### Calculated mean nearest-neighbour distance, formation energy and maximum atomic spin moment of crystals that contain selenium

This table summarises the mean nearest-neighbour distance, formation energy and maximum atomic spin moment of 7 crystals that contain selenium. The values are not measured but were calculated with rev-vdW-DF2 in VASP.

```
crystal            mean nearest-neighbour distance (Å)  formation energy (eV/atom)  max. spin moment of an atom (μB)
VWTe2Se2 (P-6m2)                                 2.623                      −0.366                              0.79
VPtTe2Se2 (P2/m)                                 2.596                      −0.360                              1.49
V3WTe2Se6 (P3m1)                                 2.539                      −0.558                              0.88
Re4TeSe5S2 (P3m1)                                2.518                      −0.111                              0.28
FeReSe2S2 (P3m1)                                 2.376                      −0.281                              1.33
MnSeS (P2/m)                                     2.365                      −0.575                              2.74
MnSeO4 (Ama2)                                    1.732                      −1.123                              2.44
```

Of the crystals listed, Re4TeSe5S2 has the highest formation energy, at −0.111 eV/atom, and MnSeO4 the lowest formation energy, at −1.123 eV/atom. In general, the formation energy decreases as the maximum atomic spin moment increases, although the correspondence is not strict.

One departure concerns VPtTe2Se2 and V3WTe2Se6. With a maximum atomic spin moment of 1.49 μB, VPtTe2Se2 exceeds V3WTe2Se6 (0.88 μB), while its formation energy, at −0.360 eV/atom, is higher than that of V3WTe2Se6, at −0.558 eV/atom. A mean formation energy of −0.349 eV/atom is found for the 4 crystals that contain tellurium, as against −0.660 eV/atom for the rest of the table.